# Elastic constant C44, basal-plane Drude plasma energy, Debye temperature and bulk modulus of crystals of space group I4/mmm

Table entries give the elastic constant C44, basal-plane Drude plasma energy, Debye temperature and bulk modulus for 7 crystals of space group I4/mmm. These values come from r2SCAN calculations carried out in the unnamed plane-wave code.

| crystal | C44 (GPa) | basal-plane Drude plasma energy (eV) | elastic Debye temperature (K) | bulk modulus (GPa) |
|---|---|---|---|---|
| PtRhRu2 | 226 | 8.895 | 482 | 308.85 |
| PtRhIr2 | 206 | 8.762 | 401 | 327.47 |
| HfTi2CN2 | 189 | 6.044 | 733 | 269.43 |
| Pd3Mo | 127 | 5.545 | 388 | 231.19 |
| TaMo2 | 101 | 7.189 | 396 | 252.51 |
| Ti2MoN3 | 89 | 7.823 | 718 | 313.44 |
| NiCu2Pt | 87 | 6.278 | 307 | 204.29 |

Crystals with a higher basal-plane Drude plasma energy tend to have a higher bulk modulus as well. The tendency does not hold for PtRhRu2 and PtRhIr2. Of the two, PtRhRu2 has the higher basal-plane Drude plasma energy, at 8.895 eV compared with 8.762 eV. Its bulk modulus, however, is lower: 308.85 GPa compared with 327.47 GPa. The basal-plane Drude plasma energy ranges from 5.545 eV for Pd3Mo to 8.895 eV for PtRhRu2. The mean basal-plane Drude plasma energy is 7.978 eV for the 3 crystals that contain platinum. It is 6.650 eV for all other crystals in the table.